The degree of spin polarisation near the Fermi level, density, net spin moment per atom and volume per atom shown for these 10 crystals that contain copper come from PBE calculations run in VASP 6.6.1.

| crystal | degree of spin polarisation (%) | density (g/cm³) | net moment per atom (μB) | volume per atom (Å³) |
|---|---|---|---|---|
| MnCuHg2 (P4/mmm) | 50 | 12.241 | 0.970 | 17.624 |
| MnGaCuPt (F-43m) | 25 | 11.190 | 0.960 | 14.220 |
| Fe2Ni5Cu3 (P4/mmm) | 57 | 8.593 | 0.785 | 11.513 |
| CoCu4Ag (Cm) | 62 | 9.060 | 0.245 | 12.860 |
| Ni5Cu3 (I4/mmm) | 54 | 8.943 | 0.234 | 11.236 |
| NiCu3Ir2 (P-3m1) | 18 | 13.564 | 0.192 | 12.931 |
| CdCu3O4 (P3m1) | 21 | 5.916 | 0.156 | 12.879 |
| NiCu3Ru2 (P-3m1) | 2 | 9.906 | 0.115 | 12.613 |
| Mg2ZnCuO4 (P4mm) | 47 | 5.130 | 0.099 | 9.772 |
| NiCu5 (P-6m2) | 6 | 8.844 | 0.021 | 11.779 |

MnCuHg2 has the largest volume per atom in the table (17.624 Å³). The smallest belongs to Mg2ZnCuO4 (9.772 Å³). A higher density mostly goes with a larger volume per atom. One exception is Ni5Cu3. It has a higher density than CdCu3O4, 8.943 g/cm³ against 5.916 g/cm³, but a smaller volume per atom, 11.236 Å³ against 12.879 Å³. Density is the mean atomic mass divided by the volume per atom. With the mass in u and the volume in Å³, multiplying by 1.6605 gives g/cm³.

PBE usually gives volumes slightly larger than measured, and so densities slightly too low.